The table lists the change in volume per atom and distance to the site's neighbours of 9 point defects in crystals that contain tin. All values were calculated with PET-MAD-S 1.6+D3(BJ) in UPET.

```
crystal      crystal structure                                                              defect  change in volume (%)  mean distance to neighbours (Å)
SnSiO4                    Cmmm                        25% F, +1% biaxial strain in the (001) plane                   8.1                             1.95
Si3Ge6SnPb2               P31m                                          Sb-doped, cell of 36 atoms                  -0.3                             2.63
Si4Ge5Sn                   I-4                                                               25% B                  -8.1                             2.11
SnO2                    rutile                      12.5% F, +3% biaxial strain in the (001) plane                   2.5                             2.24
ZrSnSe3S                  P3m1  Br-doped, −1% biaxial strain in the (0001) plane, cell of 24 atoms                   0.1                             2.81
SnS2                    P6_3mc                                                              25% Cl                   4.0                             2.80
Cu2ZnSnS4                  I-4                                                            12.5% Si                  -1.3                             2.16
MgAg2SnTe4               I-42m                                          In-doped, cell of 40 atoms                   0.7                             2.83
Si3SnC4                   P3m1                                          Sb-doped, cell of 32 atoms                   2.7                             2.10
```

In this table, the change in volume per atom of SnSiO4 with 25% F is the largest, at 8.1 %. That of Si4Ge5Sn with 25% B is the smallest, at -8.1 %. Knowing the distance to the site's neighbours of a crystal here says little about its change in volume per atom.